## Results: gap between filled and empty levels and defect formation energy for point defects in crystals that contain gallium

This table holds the gap between filled and empty levels and defect formation energy of 11 point defects in crystals that contain gallium, calculated with r2SCAN in the unnamed plane-wave code.

```json
[
  {"crystal": "Sc2GaInO6", "crystal structure": "Cm", "defect": "Ga-on-Sc antisite (site 2 of 2), cell of 30 atoms", "gap between filled and empty levels (eV)": 3.5, "defect formation energy (eV)": 4.448},
  {"crystal": "MgGaInO4", "crystal structure": "R3m", "defect": "In-on-Ga antisite, cell of 28 atoms", "gap between filled and empty levels (eV)": 2.6, "defect formation energy (eV)": 1.356},
  {"crystal": "InGaZnO4", "crystal structure": "Imma", "defect": "O vacancy (next to 2 Ga, 1 In and 1 Zn), cell of 27 atoms", "gap between filled and empty levels (eV)": 1.8, "defect formation energy (eV)": 4.662},
  {"crystal": "Sc3Ga2InN6", "crystal structure": "P3m1", "defect": "Sc-on-In antisite, cell of 48 atoms", "gap between filled and empty levels (eV)": 1.5, "defect formation energy (eV)": -4.571},
  {"crystal": "ScGaCu2O4", "crystal structure": "P-3m1", "defect": "Ga-on-Sc antisite, cell of 32 atoms", "gap between filled and empty levels (eV)": 1.3, "defect formation energy (eV)": 4.465},
  {"crystal": "Ga3In2Sb5", "crystal structure": "C2", "defect": "In-on-Ga antisite (site 1 of 2), cell of 30 atoms", "gap between filled and empty levels (eV)": 0.3, "defect formation energy (eV)": 0.034},
  {"crystal": "GaInO3", "crystal structure": "R-3", "defect": "In interstitial, cell of 41 atoms", "gap between filled and empty levels (eV)": 0.0, "defect formation energy (eV)": 6.710},
  {"crystal": "Ga2In6As7P", "crystal structure": "Pm", "defect": "P interstitial, cell of 33 atoms", "gap between filled and empty levels (eV)": 0.0, "defect formation energy (eV)": 2.692},
  {"crystal": "Ga3In2P3S3", "crystal structure": "Pmm2", "defect": "P vacancy (next to 4 Ga), cell of 32 atoms", "gap between filled and empty levels (eV)": 0.0, "defect formation energy (eV)": 3.781},
  {"crystal": "GaCuHg2Se4", "crystal structure": "I-42m", "defect": "Cu vacancy, cell of 31 atoms", "gap between filled and empty levels (eV)": 0.0, "defect formation energy (eV)": 0.687},
  {"crystal": "AlGa7As8", "crystal structure": "Pm", "defect": "As vacancy (site 6 of 6), cell of 31 atoms", "gap between filled and empty levels (eV)": 0.0, "defect formation energy (eV)": 3.788}
]
```

The defect formation energy ranges from −4.571 eV for the Sc-on-In antisite in Sc3Ga2InN6 to 6.710 eV for the In interstitial in GaInO3. In this set, knowing the defect formation energy of a crystal tells me little about its gap between filled and empty levels. For the Ga-on-Sc antisite in Sc2GaInO6 I get a defect formation energy of 4.448 eV and for the Ga-on-Sc antisite in ScGaCu2O4 one of 4.465 eV, so nearly the same. Their gaps between filled and empty levels, 3.5 eV and 1.3 eV, are clearly apart.